### Computed density of states near the Fermi level, formation energy and volume per atom for a set of crystals of space group I4mm that contain oxygen

The table holds density of states near the Fermi level, formation energy and volume per atom for 7 crystals of space group I4mm that contain oxygen. The values come from PBEsol calculations run in VASP 6.6.1.

<table>
<tr><th>crystal</th><th>DOS within 0.2 eV of the Fermi level (states/eV per atom)</th><th>formation energy (eV/atom)</th><th>volume per atom (Å³)</th></tr>
<tr><td>HfCdCu2O4</td><td>0.266</td><td>-1.2622</td><td>11.88</td></tr>
<tr><td>KScIrO4</td><td>0.656</td><td>-1.6815</td><td>12.38</td></tr>
<tr><td>SrVInO4</td><td>0.266</td><td>-2.2140</td><td>12.91</td></tr>
<tr><td>BaCuPbO4</td><td>0.380</td><td>-1.3170</td><td>13.73</td></tr>
<tr><td>BaCaIrO4</td><td>0.558</td><td>-2.0057</td><td>13.76</td></tr>
<tr><td>SnPbSeO2</td><td>0.411</td><td>-0.9512</td><td>17.48</td></tr>
<tr><td>SnPbTeO2</td><td>0.296</td><td>-0.9407</td><td>19.24</td></tr>
</table>

Knowing the density of states near the Fermi level of a crystal in this table says little about its volume per atom.